**Effective electron mass and band gap of crystals of four elements**

We collect here the effective electron mass and band gap of 10 crystals of four elements. PBE+D3(BJ) calculations in CP2K provide every value. Before these calculations, the crystal structures had been relaxed with LDA.

| crystal | structure | electron mass (mₑ) | band gap (eV) |
|---|---|---|---|
| Sr2CuBrO2 | R-3m | 0.929 | 2.7 |
| RbKH4N2 | Pm | 0.409 | 2.3 |
| AlGa2InO6 | R3 | 0.260 | 2.9 |
| Ba2CuBrO2 | R-3m | 0.879 | 2.3 |
| Al4Cd2Se7S | R3m | 0.127 | 1.6 |
| Al4Cd2Se5S3 | Cm | 0.188 | 1.7 |
| Al3GaSbAs3 | Cm | 0.283 | 0.9 |
| Al4Cd2Se3S5 | Cm | 0.259 | 1.9 |
| NaAg2SbS4 | I-42m | 0.163 | 0.6 |
| La2AlGaO6 | R-3 | 0.920 | 4.4 |

The band gap and the effective electron mass mostly rise together in this table. Compare AlGa2InO6 with Ba2CuBrO2: the band gap of AlGa2InO6, 2.9 eV, exceeds that of Ba2CuBrO2, 2.3 eV, yet the effective electron mass of AlGa2InO6, 0.260 mₑ, is smaller than the 0.879 mₑ of Ba2CuBrO2. Averaged over the 4 crystals that contain oxygen, the band gap comes to 3.1 eV, compared with 1.5 eV for the rest.